For 10 crystals that contain oxygen, the band gaps were calculated with HSE06, using VASP. The results are collected in the table that follows. The crystal structures used here had previously been relaxed with PBEsol. No calculation was needed for the mean atomic mass, which is fixed by the composition of each crystal.

| crystal | mean atomic mass (u) | band gap (eV) |
|---|---|---|
| NbBiO4 (Cmmm) | 61.0 | 2.246 |
| Y2ScAlO6 (P4/mmm) | 34.6 | 3.873 |
| Ga2O3 (R-3c) | 37.5 | 4.547 |
| Li4TaNb2BiO12 (C2) | 39.8 | 2.809 |
| Si3SnO8 (Immm) | 27.6 | 5.361 |
| HfSiO4 (I4_1md) | 45.1 | 5.097 |
| BaHgO2 (P3_121) | 92.5 | 3.828 |
| La2SnPbO6 (R-3) | 70.0 | 3.403 |
| SrHfO3 (Pnma) | 62.8 | 5.840 |
| V3O4 (Fd-3m) | 31.0 | 0.000 |

No consistent connection between band gap and mean atomic mass can be read from these values. The spread in band gap is bounded by V3O4, at 0.000 eV, and SrHfO3, at 5.840 eV. Similar band gaps of 3.873 eV and 3.828 eV conceal a clear difference in mean atomic mass between Y2ScAlO6 and BaHgO2: 34.6 u compared with 92.5 u.